I calculated the electronic permittivity and density of 6 crystals of space group P6_3mc with PBE+D3(BJ) in the unnamed code. The results are in the table.

\begin{tabular}{lrr}
\hline
crystal & electronic relative permittivity & density (g/cm³) \\
\hline
AlS & 6.00 & 2.3 \\
GaS & 6.54 & 3.9 \\
SiC & 7.07 & 3.2 \\
SnS2 & 7.94 & 4.5 \\
WSeS & 12.45 & 8.8 \\
WTeSe & 15.09 & 9.9 \\
\hline
\end{tabular}

The density is highest for WTeSe (9.9 g/cm³) and lowest for AlS (2.3 g/cm³). In most cases, the crystal with the higher electronic permittivity also has the higher density. Not every pair follows the tendency. SiC has a higher electronic permittivity than GaS (7.07 against 6.54), yet its density of 3.2 g/cm³ is lower than the 3.9 g/cm³ of GaS.